What we had here were 14 crystals that contain hafnium, and for each of them we calculated the density of states near the Fermi level, mean nearest-neighbour distance and formation energy with r2SCAN, using VASP 6.6.1.

<table>
<tr><th>crystal</th><th>DOS within 0.2 eV of the Fermi level (states/eV per atom)</th><th>mean nearest-neighbour distance (Å)</th><th>formation energy (eV/atom)</th></tr>
<tr><td>HfTa4C5 (Immm)</td><td>0.25</td><td>2.2354</td><td>−0.83</td></tr>
<tr><td>CaHfPd4P4 (C2/m)</td><td>0.26</td><td>2.3915</td><td>−0.78</td></tr>
<tr><td>HfTi3Si4 (Pm)</td><td>0.27</td><td>2.5002</td><td>−0.80</td></tr>
<tr><td>Hf2Nb3C5 (R-3m)</td><td>0.28</td><td>2.2595</td><td>−0.92</td></tr>
<tr><td>Zr3HfN4 (Pm-3m)</td><td>0.32</td><td>2.2843</td><td>−1.99</td></tr>
<tr><td>HfW3Si5 (Cm)</td><td>0.33</td><td>2.5603</td><td>−0.20</td></tr>
<tr><td>HfNiIrSi2 (Cccm)</td><td>0.38</td><td>2.4005</td><td>−0.83</td></tr>
<tr><td>Hf2NbMoN4 (P-6m2)</td><td>0.40</td><td>2.2087</td><td>−1.32</td></tr>
<tr><td>HfPt3Si4 (Pm)</td><td>0.44</td><td>2.4690</td><td>−0.58</td></tr>
<tr><td>ZrHf2NiSi4 (Pm)</td><td>0.48</td><td>2.4748</td><td>−0.60</td></tr>
<tr><td>HfPt2 (I4/mmm)</td><td>0.50</td><td>2.7813</td><td>−1.13</td></tr>
<tr><td>HfNb3Si2Ge2 (Pm)</td><td>0.52</td><td>2.5482</td><td>−0.54</td></tr>
<tr><td>HfRuSi (half-Heusler)</td><td>1.18</td><td>2.5987</td><td>−0.45</td></tr>
<tr><td>HfCl2 (fluorite)</td><td>1.40</td><td>2.6873</td><td>−0.95</td></tr>
</table>

On the whole, mean nearest-neighbour distance and density of states near the Fermi level moved together here. Where the mean nearest-neighbour distance was larger, the density of states near the Fermi level was mostly higher. An exception we marked was HfTi3Si4. Its mean nearest-neighbour distance of 2.5002 Å was larger than the 2.2087 Å of Hf2NbMoN4, but its density of states near the Fermi level of 0.27 states/eV per atom came out lower than the 0.40 states/eV per atom of Hf2NbMoN4. For density of states near the Fermi level, the range ran from 0.25 states/eV per atom for HfTa4C5 up to 1.40 states/eV per atom for HfCl2.